## Calculated elastic constant C44 and density of crystals of space group R-3m

The following table gives calculated values for the elastic constant C44 and density of 8 crystals of space group R-3m. The calculations were carried out in UPET with PET-OMat-S+D3(BJ).

| crystal | C44 (GPa) | density (g/cm³) |
|---|---|---|
| Cs4MnAs2Cl12 | 9.2 | 3.46 |
| Sb2S3 | 20.9 | 4.73 |
| Y2Sc3N5 | 141.6 | 5.10 |
| SiGe5N8 | 161.1 | 6.15 |
| MgSnN2 | 101.7 | 6.34 |
| Y2In3N5 | 79.0 | 7.36 |
| MnBi2Te2Se2 | 21.4 | 7.41 |
| PbBi6Se10 | 23.5 | 7.76 |

For the crystals listed, elastic constant C44 and density appear to be unrelated. Among these crystals, the density is highest for PbBi6Se10 and lowest for Cs4MnAs2Cl12, with values of 7.76 g/cm³ and 3.46 g/cm³ respectively.